Calculated values of c-axis Drude plasma energy, basal-plane product of resistivity and mean free path and density of states near the Fermi level for crystals of two elements

Calculations with PBEsol, carried out in FLEUR MaX-R8.1, gave the c-axis Drude plasma energy, basal-plane product of resistivity and mean free path and density of states near the Fermi level of 7 crystals of two elements shown in the table. These calculations were performed on structures previously relaxed with r2SCAN. The mean atomic mass column was determined from the composition alone and did not depend on the calculations.

```json
[
  {"crystal": "CdPt (P4/mmm)", "c-axis Drude plasma energy (eV)": 8.009, "basal-plane product of resistivity and mean free path (×10⁻¹⁶ Ω m²)": 12.79, "mean atomic mass (u)": 154, "DOS within 0.2 eV of the Fermi level (states/eV per atom)": 0.273},
  {"crystal": "CuAg (WC type)", "c-axis Drude plasma energy (eV)": 8.515, "basal-plane product of resistivity and mean free path (×10⁻¹⁶ Ω m²)": 7.65, "mean atomic mass (u)": 86, "DOS within 0.2 eV of the Fermi level (states/eV per atom)": 0.314},
  {"crystal": "AgPd (WC type)", "c-axis Drude plasma energy (eV)": 5.719, "basal-plane product of resistivity and mean free path (×10⁻¹⁶ Ω m²)": 7.85, "mean atomic mass (u)": 107, "DOS within 0.2 eV of the Fermi level (states/eV per atom)": 0.488},
  {"crystal": "IrRu (WC type)", "c-axis Drude plasma energy (eV)": 7.945, "basal-plane product of resistivity and mean free path (×10⁻¹⁶ Ω m²)": 5.12, "mean atomic mass (u)": 147, "DOS within 0.2 eV of the Fermi level (states/eV per atom)": 0.890},
  {"crystal": "RhRu (WC type)", "c-axis Drude plasma energy (eV)": 7.021, "basal-plane product of resistivity and mean free path (×10⁻¹⁶ Ω m²)": 4.74, "mean atomic mass (u)": 102, "DOS within 0.2 eV of the Fermi level (states/eV per atom)": 1.097},
  {"crystal": "PtRu (WC type)", "c-axis Drude plasma energy (eV)": 6.512, "basal-plane product of resistivity and mean free path (×10⁻¹⁶ Ω m²)": 5.25, "mean atomic mass (u)": 148, "DOS within 0.2 eV of the Fermi level (states/eV per atom)": 1.395},
  {"crystal": "PdPt (P4/mmm)", "c-axis Drude plasma energy (eV)": 7.408, "basal-plane product of resistivity and mean free path (×10⁻¹⁶ Ω m²)": 4.00, "mean atomic mass (u)": 151, "DOS within 0.2 eV of the Fermi level (states/eV per atom)": 1.914}
]
```

The basal-plane product of resistivity and mean free path was largest for CdPt (12.79 ×10⁻¹⁶ Ω m²) and smallest for PdPt (4.00 ×10⁻¹⁶ Ω m²). The density of states near the Fermi level tended to be lower where the basal-plane product of resistivity and mean free path was larger, with some exceptions.

An exception was AgPd, whose basal-plane product of resistivity and mean free path of 7.85 ×10⁻¹⁶ Ω m² exceeded the 7.65 ×10⁻¹⁶ Ω m² of CuAg, while its density of states near the Fermi level of 0.488 states/eV per atom was higher than the 0.314 states/eV per atom of CuAg. For the 3 crystals that contain ruthenium, the basal-plane product of resistivity and mean free path averaged 5.04 ×10⁻¹⁶ Ω m². The other crystals averaged 8.07 ×10⁻¹⁶ Ω m².